# Table of minimum direct gap and ionisation energy for films with (100) faces that contain oxygen

In the table, 8 films with (100) faces that contain oxygen are listed together with their minimum direct gap and ionisation energy, obtained from PBE+D3 calculations performed in VASP 6.6.1. The geometries were taken from an earlier relaxation with PBEsol.

| crystal | crystal structure | film | minimum direct gap (eV) | ionisation energy (eV) |
|---|---|---|---|---|
| Ga2O3(100) | C2/m | 6.0 Å | 2.28 | 7.04 |
| Li2CdSiO4(100) | C2/m | 14.4 Å | 2.04 | 2.68 |
| GeSnO4(100) | Cmmm | 9.7 Å | 0.68 | 7.73 |
| RbTlO(100) | P4/nmm | 12.7 Å | 1.09 | 3.46 |
| GeO2(100) | rutile | 8.9 Å | 2.24 | 8.40 |
| Al2O3(100) | C2/m | 11.5 Å | 4.49 | 6.92 |
| SiGeO4(100) | C2/m | 13.1 Å | 0.55 | 6.34 |
| CdSO4(100) | Pmn2_1 | 6.5 Å | 3.44 | 7.64 |

No tendency linking the ionisation energy to the minimum direct gap could be identified from these data. The ionisation energy hardly distinguishes GeSnO4(100) from CdSO4(100), at 7.73 eV and 7.64 eV, whereas their minimum direct gaps differ markedly, 0.68 eV against 3.44 eV.